# Calculated effective electron mass and minimum direct gap of crystals that contain niobium

For 12 crystals that contain niobium, the table gives effective electron mass and minimum direct gap. The values come from PBE calculations that I run in CP2K 2026.2. The geometries are those relaxed with r2SCAN, a separate step with another method. The mean atomic mass is taken from the formula, not from the calculations.

| crystal | structure | electron mass (mₑ) | minimum direct gap (eV) | mean atomic mass (u) |
|---|---|---|---|---|
| NbBiO4 | Cmmm | 0.55 | 1.4 | 61 |
| Ta2NbVO10 | Pm | 1.66 | 1.5 | 48 |
| TaNb2AsO10 | Pm | 1.01 | 2.0 | 43 |
| NbVO5 | Cm | 1.40 | 2.0 | 32 |
| Sr2NbBiO6 | I4/m | 0.55 | 2.1 | 57 |
| Rb2TaNbO6 | Pmm2 | 0.55 | 2.5 | 54 |
| Li2TaNbO6 | Pmm2 | 0.57 | 2.6 | 38 |
| TaNbO5 | Pmc2_1 | 0.79 | 2.7 | 51 |
| YNbCd2O6 | Cc | 0.66 | 2.8 | 50 |
| Ca4Nb2O9 | P-3m1 | 0.81 | 3.1 | 33 |
| Sr4Nb2O9 | P-3m1 | 0.77 | 3.1 | 45 |
| Ca2YNbO6 | Cc | 2.97 | 3.5 | 36 |

I see a tendency for the mean atomic mass to be lower in crystals whose effective electron mass is larger. Compare Ta2NbVO10 with Li2TaNbO6. The effective electron mass is 1.66 mₑ for Ta2NbVO10 and 0.57 mₑ for Li2TaNbO6. The mean atomic mass is 48 u and 38 u. So Ta2NbVO10 has the larger effective electron mass and yet the higher mean atomic mass. I find the same kind of exception when I compare Ca2YNbO6 with NbVO5. With 2.97 mₑ against 1.40 mₑ, Ca2YNbO6 has the larger effective electron mass, and still its mean atomic mass is higher: 36 u, where NbVO5 gives 32 u.